Surface energy and mean nearest-neighbour distance across films with (0001) faces, calculated values

For 9 films with (0001) faces I calculated the surface energy and mean nearest-neighbour distance with PET-MAD-S 1.6 in UPET. The results are in the table that follows.

| crystal | crystal structure | film | surface energy (J/m²) | mean nearest-neighbour distance (Å) |
|---|---|---|---|---|
| Ag(0001) | hcp | 14.1 Å | 0.90 | 2.90 |
| LiAg3(0001) | P6_3/mmc | 11.7 Å | 0.78 | 2.83 |
| ScZn3(0001) | P6_3/mmc | 4.4 Å | 1.30 | 2.68 |
| Cu9Au2Pt(0001) | P-3m1 | 19.2 Å | 1.38 | 2.59 |
| Ga3Pt2(0001) | P-3m1 | 10.4 Å | 1.24 | 2.56 |
| TaSi2(0001) | P6_222 | 4.4 Å | 2.29 | 2.53 |
| VSi2(0001) | P6_222 | 12.6 Å | 2.34 | 2.46 |
| GaP(0001) | R-3m | 6.4 Å | 0.95 | 2.24 |
| SiO2(0001) | P3_221 | 5.5 Å | 2.55 | 1.57 |

The data show an inverse link between surface energy and mean nearest-neighbour distance, although some crystals may not follow it. Not every crystal fits. Compared with GaP(0001), Cu9Au2Pt(0001) has a higher surface energy (1.38 J/m² versus 0.95 J/m²) but a larger mean nearest-neighbour distance (2.59 Å versus 2.24 Å).